### Mean nearest-neighbour distance and density of crystals that contain zirconium

I calculated mean nearest-neighbour distance and density for 13 crystals that contain zirconium with PET-OMAD-S, using UPET. The results are collected in the table below. The column with the mean atomic mass comes from the formulas, not from the calculations.

```
crystal,mean atomic mass (u),mean nearest-neighbour distance (Å),density (g/cm³)
ZrPbBiN (P3m1),130,2.4489,9.0
Zr3HfGa2 (Fmm2),99,2.7841,8.4
ZrHfIn2Si2 (P-3m1),93,2.7934,8.2
ZrTaV4 (I-4m2),79,2.6694,8.6
ZrHfV2Si2Ge2 (Pmm2),72,2.6086,7.5
Zr3AlN (Cmcm),63,2.3747,6.1
BaZr2PbO6 (P4/mmm),62,2.2478,7.2
Ba2ZrO4 (I4/mmm),61,2.2445,6.1
Zr2TiN3 (Immm),45,2.1931,6.8
ZrTi3Nb2N6 (P3m1),42,2.1392,6.9
ZrTi2N2O (I4mm),38,2.0965,6.2
Zr2SiGeO8 (Pmmm),34,1.9333,5.2
ZrSi3O8 (Cmmm),25,1.8139,4.6
```

The largest mean nearest-neighbour distance in the table belongs to ZrHfIn2Si2 (2.7934 Å), the smallest to ZrSi3O8 (1.8139 Å). On the whole, a higher mean atomic mass goes with a larger mean nearest-neighbour distance in this table. This does not hold for ZrPbBiN and ZrHfIn2Si2. Although ZrPbBiN has the higher mean atomic mass (130 u against 93 u), its mean nearest-neighbour distance of 2.4489 Å is smaller than that of ZrHfIn2Si2, 2.7934 Å.